## Films with (100) faces that contain platinum, calculated mean nearest-neighbour distance, work function and density of states near the Fermi level

The table lists the mean nearest-neighbour distance, work function and density of states near the Fermi level of 8 films with (100) faces that contain platinum, as calculated with PBEsol in the unnamed code.

| crystal | crystal structure | film | mean nearest-neighbour distance (Å) | work function (eV) | DOS within 0.2 eV of the Fermi level (states/eV per atom) |
|---|---|---|---|---|---|
| MgPd2Pt5(100) | I4/mmm | 7.8 Å | 2.70 | 5.143 | 1.2 |
| PdPtW(100) | Imm2 | 5.5 Å | 2.55 | 4.998 | 0.5 |
| Ni3PdPt2(100) | – | 8 Å, Pt at the surface | 2.43 | 5.505 | 1.5 |
| Pt4SiGe(100) | C2/m | 10.0 Å | 2.41 | 4.954 | 0.3 |
| NiPtGe(100) | Pmmn | 7.0 Å | 2.36 | 4.868 | 0.7 |
| YGa3Pt(100) | I-4m2 | 6.1 Å | 2.60 | 3.981 | 0.5 |
| PtSnTe4(100) | C2/m | 21.9 Å | 2.75 | 4.569 | 0.4 |
| AlCu3Pt4(100) | I4/mmm | 9.9 Å | 2.57 | 5.134 | 0.4 |

Between mean nearest-neighbour distance and work function, no clear connection can be made out for these crystals. For PtSnTe4(100), a mean nearest-neighbour distance of 2.75 Å is calculated, which is the largest in the table. The smallest mean nearest-neighbour distance is that of NiPtGe(100), 2.36 Å.